For 11 crystals of two elements, the density of states near the Fermi level and Fermi velocity were calculated with LDA (VWN), using FLEUR. The results are collected in the table that follows. All structures entered the calculations already relaxed, the relaxation having been done with PBEsol. The mean atomic mass in the table is not a result of the calculations. It follows directly from the chemical formula.

| crystal | mean atomic mass (u) | DOS within 0.2 eV of the Fermi level (states/eV per atom) | mean Fermi velocity (×10⁵ m/s) |
|---|---|---|---|
| Al2Au (antifluorite) | 83.64 | 0.30 | 10.86 |
| Ga2Au (antifluorite) | 112.14 | 0.31 | 11.17 |
| NbC (rock salt) | 52.46 | 0.36 | 8.15 |
| ScCu2 (I4/mmm) | 57.35 | 0.39 | 5.01 |
| PdTe2 (CdI2 type) | 120.54 | 0.48 | 6.65 |
| CrP (NiAs type) | 41.48 | 0.61 | 3.56 |
| SbTe (rock salt) | 124.68 | 0.66 | 13.39 |
| TiW (P2_1/m) | 115.85 | 1.21 | 3.35 |
| PtIr (P-3m1) | 193.65 | 1.29 | 4.07 |
| TiCo (WC type) | 53.40 | 1.35 | 2.24 |
| CoIr (R-3m) | 125.58 | 1.38 | 4.08 |

- The highest density of states near the Fermi level in the table belongs to CoIr (1.38 states/eV per atom), the lowest to Al2Au (0.30 states/eV per atom).
- A higher density of states near the Fermi level usually goes along with a lower Fermi velocity, although the pattern is not strict.
- One departure from the rule concerns SbTe and NbC. Although SbTe has the higher density of states near the Fermi level (0.66 states/eV per atom, compared with 0.36 states/eV per atom), its Fermi velocity of 13.39 ×10⁵ m/s is higher than the 8.15 ×10⁵ m/s of NbC.